# Calculated distance to the site's neighbours and maximum gap near the Fermi level for point defects in crystals that contain oxygen

For this part of the report we calculated the distance to the site's neighbours and maximum gap near the Fermi level of 13 point defects in crystals that contain oxygen using PBE in GPAW 26.7.0, and the results are collected in the table.

```
crystal    crystal structure                                                              defect  mean distance to neighbours (Å)  max. gap near the Fermi level (eV)
SiO2                  rutile                                                               25% F                            2.296                               1.722
TiSi2SnO8               Immm                                           B-doped, cell of 36 atoms                            1.934                               1.526
BiFeO3                   R3c                                          Mn-doped, cell of 30 atoms                            2.014                               0.488
CdSO4                 Pmn2_1                                          Sb-doped, cell of 24 atoms                            2.535                               3.115
Si3GeO8                 C2/m                                          Ag-doped, cell of 36 atoms                            2.018                               2.470
HfSnO4                  Cmmm  W-doped, +1.6% biaxial strain in the (100) plane, cell of 24 atoms                            2.002                               1.693
CdSnO3                   R32                                          Al-doped, cell of 30 atoms                            1.980                               0.585
AlIn3O6                   R3                                                            16.7% Ge                            2.114                               1.193
YNbSi2O8                 I-4                                          Al-doped, cell of 24 atoms                            1.808                               2.469
ZrHfO4                 P-4m2                                          Ti-doped, cell of 24 atoms                            1.892                               3.437
TiSi2O6                 C222                                          Bi-doped, cell of 36 atoms                            2.121                               2.859
SrWO4               I4_1/amd                                                               25% V                            1.725                               3.670
HfSiO4                 F-43m                                          Ag-doped, cell of 24 atoms                            1.960                               2.308
```

Sb-doped CdSO4 comes out with the largest distance to the site's neighbours in the table, 2.535 Å, while SrWO4 with 25% V has the smallest, 1.725 Å. In this table we could not see any clear relation between the distance to the site's neighbours and the maximum gap near the Fermi level. Although Al-doped CdSnO3 and Ag-doped HfSiO4 are very close in distance to the site's neighbours, at 1.980 Å and 1.960 Å, their maximum gaps near the Fermi level of 0.585 eV and 2.308 eV are far apart.